We calculated the Fermi velocities of 8 crystals that contain oxygen at the r2SCAN level with VASP 6.6.1. The values are listed in the table below. The crystal structures had previously been relaxed with PBE. The mean atomic mass requires no calculation, being determined by the composition of each crystal.

<table>
<tr><th>crystal</th><th>structure</th><th>mean atomic mass (u)</th><th>mean Fermi velocity (×10⁵ m/s)</th></tr>
<tr><td>HgBiO2</td><td>P4mm</td><td>110.39</td><td>1.44</td></tr>
<tr><td>GdO</td><td>zinc blende</td><td>86.62</td><td>2.34</td></tr>
<tr><td>Nb2CO</td><td>P3m1</td><td>53.46</td><td>2.83</td></tr>
<tr><td>SrFeO2</td><td>P4/mmm</td><td>43.87</td><td>3.49</td></tr>
<tr><td>CaCuO2</td><td>P4/mmm</td><td>33.91</td><td>6.86</td></tr>
<tr><td>CaFeO2</td><td>P4/mmm</td><td>31.98</td><td>3.54</td></tr>
<tr><td>MgFeO2</td><td>P4/mmm</td><td>28.04</td><td>4.46</td></tr>
<tr><td>LiCoO2</td><td>P4/mmm</td><td>24.47</td><td>3.94</td></tr>
</table>

Across the table, the Fermi velocity is highest for CaCuO2 (6.86 ×10⁵ m/s) and lowest for HgBiO2 (1.44 ×10⁵ m/s). On the whole, the Fermi velocity tends to be lower where the mean atomic mass is higher. A comparison of CaCuO2 and LiCoO2 runs against this tendency. CaCuO2 has the higher mean atomic mass of the two (33.91 u against 24.47 u), while its Fermi velocity (6.86 ×10⁵ m/s) is higher than that of LiCoO2 (3.94 ×10⁵ m/s).